Below are calculated values of defect formation energy and maximum shift of a host atom for 11 copper vacancies. The calculations used PET-MAD-S 1.6 in UPET.

\begin{tabular}{lrrrr}
\hline
crystal & crystal structure & defect & defect formation energy (eV) & max. shift of a host atom (Å) \\
\hline
CaCu5 & P6/mmm & Cu vacancy (8-fold site), cell of 35 atoms & 1.232 & 0.04 \\
CuSe2 & Pa-3 & Cu vacancy, cell of 23 atoms & 0.508 & 0.07 \\
Cu3Se2 & P-42\_1m & Cu vacancy (7-fold site), cell of 29 atoms & 0.562 & 0.09 \\
Al5Cu4Ir & P4/m & Cu vacancy, cell of 29 atoms & 0.080 & 0.10 \\
AlCuRu & Fmmm & Cu vacancy, cell of 23 atoms & 0.654 & 0.10 \\
Cu4SnP10 & R3m & Cu vacancy (3-fold site), cell of 29 atoms & 1.103 & 0.12 \\
LiCu3 & I4/mmm & Cu vacancy (site 2 of 2), −0.5\% biaxial strain in the (110) plane, cell of 31 atoms & 1.083 & 0.16 \\
MgCuO2 & I4\_1/amd & Cu vacancy, cell of 31 atoms & 1.111 & 0.18 \\
AlCu2Ag2 & I4mm & Cu vacancy (8-fold site), cell of 24 atoms & 0.469 & 0.24 \\
Cu2NF & P-4m2 & Cu vacancy, cell of 31 atoms & 1.065 & 0.30 \\
TiCu4As2P2 & P4/mmm & Cu vacancy, cell of 35 atoms & 0.470 & 0.51 \\
\hline
\end{tabular}

These data show no clear trend of defect formation energy with maximum shift of a host atom.